# Computed distance to the site's neighbours and density of states near the Fermi level of point defects in crystals that contain tin

I calculated the distance to the site's neighbours and density of states near the Fermi level of 7 point defects in crystals that contain tin with PBEsol in VASP. The results are in the table.

```
crystal    crystal structure                      defect  mean distance to neighbours (Å)  DOS within 0.4 eV of the Fermi level (states/eV per atom)
CoCuSn2                P-3m1                    16.7% Zn                            2.681                                                      0.592
In2Ag3Sn              P4/mmm  Pb-doped, cell of 24 atoms                            3.119                                                      0.352
Sn5C3                  P-43m                    16.7% Si                            2.577                                                      0.282
CuAg2Sn                 Pmmn                    12.5% In                            2.871                                                      0.272
Si5Sn3                  P3m1                       20% P                            2.444                                                      0.267
SnGeSiC               P6_3mc  In-doped, cell of 32 atoms                            2.526                                                      0.136
Si4GeSnC4                R3m                     8.33% B                            1.990                                                      0.107
```

As a tendency, a higher density of states near the Fermi level goes with a larger distance to the site's neighbours. CoCuSn2 with 16.7% Zn and Pb-doped In2Ag3Sn go against this. The density of states near the Fermi level of CoCuSn2 with 16.7% Zn is higher (0.592 states/eV per atom against 0.352 states/eV per atom), but its distance to the site's neighbours is smaller (2.681 Å against 3.119 Å). The distance to the site's neighbours ranges from 1.990 Å for Si4GeSnC4 with 8.33% B to 3.119 Å for Pb-doped In2Ag3Sn.